For 7 crystals of three elements, the density of states near the Fermi level, net spin moment per atom, elastic constant C12 and elastic constant C11 were calculated with r2SCAN using the unnamed code, and the results are given below.

| crystal | structure | DOS within 0.2 eV of the Fermi level (states/eV per atom) | net moment per atom (μB) | C12 (GPa) | C11 (GPa) |
|---|---|---|---|---|---|
| DyPtBi | half-Heusler | 2.5 | 1.6 | 51.82 | 125 |
| RuPbO3 | cubic perovskite | 0.3 | 0.4 | 110.04 | 341 |
| Mn3CdGe2 | P6/mmm | 0.4 | 1.5 | 44.42 | 111 |
| CrMoC2 | P4/mmm | 0.3 | 0.5 | 214.27 | 545 |
| MnNi2Sn | Heusler | 0.5 | 1.1 | 142.18 | 173 |
| Fe6Ge2C | P-62m | 0.4 | 1.5 | 163.92 | 269 |
| GaFeCo2 | Heusler | 0.4 | 1.3 | 159.76 | 283 |

The highest elastic constant C11 in the table belongs to CrMoC2 (545 GPa), the lowest to Mn3CdGe2 (111 GPa). Crystals with a higher elastic constant C11 mostly have a smaller net spin moment per atom, though not without exception. Compare DyPtBi and Mn3CdGe2: the elastic constant C11 is 125 GPa for DyPtBi and 111 GPa for Mn3CdGe2, yet the net spin moment per atom of DyPtBi, 1.6 μB, is larger than that of Mn3CdGe2, 1.5 μB.